Here we look at 9 sheets that contain molybdenum. Their mean nearest-neighbour distance and layer spacing were calculated with SevenNet-0+D3(BJ), using SevenNet, and are given in the table.

```
crystal                    form  mean nearest-neighbour distance (Å)  layer spacing (Å)
MoTeSe                 5 layers                               2.6032               6.73
MoSe2                  3 layers                               2.5331               6.41
WMoSe4                 2 layers                               2.5328               6.39
MoTeS                  5 layers                               2.5093               6.36
MoS2      turned 180°, S over S                               2.4043               6.35
Mo4Se5S3               2 layers                               2.4536               6.26
MoSeS                  3 layers                               2.4518               6.12
WMoS4                  2 layers                               2.4058               5.93
ZrMo2O8                2 layers                               1.8091               5.90
```

Of all the crystals in the table, MoTeSe has the largest mean nearest-neighbour distance (2.6032 Å) and ZrMo2O8 the smallest (1.8091 Å). Most of the time, the crystals whose layer spacing is larger are also the ones whose mean nearest-neighbour distance is larger.

One case that goes against this is MoS2 compared with MoSeS. With a layer spacing of 6.35 Å against 6.12 Å, MoS2 has the larger layer spacing, but its mean nearest-neighbour distance of 2.4043 Å is smaller than the 2.4518 Å of MoSeS. WMoS4 and ZrMo2O8 have nearly the same layer spacing (5.93 Å and 5.90 Å), but their mean nearest-neighbour distances are clearly different (2.4058 Å and 1.8091 Å).